**Calculated maximum gap near the Fermi level and maximum atomic spin moment for a set of point defects in crystals that contain sulfur**

For 11 point defects in crystals that contain sulfur, the maximum gap near the Fermi level and maximum atomic spin moment listed in the table are results of calculations carried out with GPAW at the HSE06@PBE level. The geometries entering these calculations stem from an earlier relaxation with PBE+D3(BJ).

| crystal | crystal structure | defect | max. gap near the Fermi level (eV) | max. spin moment of an atom (μB) |
|---|---|---|---|---|
| AlPS4 | P222 | F-doped, cell of 24 atoms | 1.84 | 0.201 |
| Pd3P2S8 | P-3m1 | 11.1% In | 1.42 | 0.167 |
| SnS2 | CdI2 type | Sn vacancy, +1.6% biaxial strain in the (0001) plane, cell of 26 atoms | 1.35 | 0.262 |
| BiSBr | Pnma | Sn-doped, cell of 24 atoms | 1.30 | 0.187 |
| Al2SeS | P-6m2 | P-doped, cell of 72 atoms | 1.07 | 0.134 |
| BiSCl | Pnma | Sb-doped, cell of 24 atoms | 1.05 | 0.152 |
| GaSBr | Pmmn | Ga vacancy, cell of 23 atoms | 1.05 | 0.178 |
| NbS2Cl2 | C2/m | S-on-Cl antisite, cell of 30 atoms | 0.98 | 0.322 |
| Sb2SeSI2 | Pmn2_1 | Sb vacancy (5-fold site), cell of 23 atoms | 0.89 | 0.124 |
| Sn2SeS3 | Pm | Sn vacancy (next to 5 S and 1 Se), cell of 23 atoms | 0.87 | 0.260 |
| Se5S | C2 | Br-doped, cell of 36 atoms | 0.87 | 0.277 |

The maximum atomic spin moments do not follow the maximum gaps near the Fermi level in any recognisable way across these crystals. The largest maximum atomic spin moment in the set belongs to the S-on-Cl antisite in NbS2Cl2 (0.322 μB), and the smallest to the Sb vacancy in Sb2SeSI2 (0.124 μB).